The ionisation energy and minimum direct gap of films with (100) faces

Here we look at 8 films with (100) faces. For each one, the table gives the ionisation energy and minimum direct gap as calculated with PBEsol using the unnamed code.

\begin{tabular}{lrrrr}
\hline
crystal & crystal structure & film & ionisation energy (eV) & minimum direct gap (eV) \\
\hline
SnPb2Se3(100) & Immm & 8.5 Å & 4.53 & 0.85 \\
ZnHgSe2(100) & Pna2\_1 & 10.7 Å & 5.48 & 0.85 \\
Ba2MgAs2(100) & Cmc2\_1 & 4.5 Å & 2.55 & 1.05 \\
In2CuAgS4(100) & I-4 & 11.2 Å & 5.13 & 1.06 \\
Ag2SiSe3(100) & Cmc2\_1 & 12.0 Å & 5.38 & 1.25 \\
BaAgSeF(100) & P4/nmm & 8.6 Å & 3.81 & 1.28 \\
TiO2(100) & Pbcn & 9.1 Å & 7.78 & 2.44 \\
Li2MgZrO4(100) & I-4m2 & 8.4 Å & 5.36 & 3.84 \\
\hline
\end{tabular}

Within this table, knowing the minimum direct gap of a crystal does not help to predict its ionisation energy in any clear way. Two crystals, Ba2MgAs2(100) and In2CuAgS4(100), have nearly equal minimum direct gap (1.05 eV, 1.06 eV). Their ionisation energy, on the other hand, is clearly different: 2.55 eV compared with 5.13 eV. Looking down the column, TiO2(100) has the highest ionisation energy in the table (7.78 eV), while Ba2MgAs2(100) has the lowest (2.55 eV).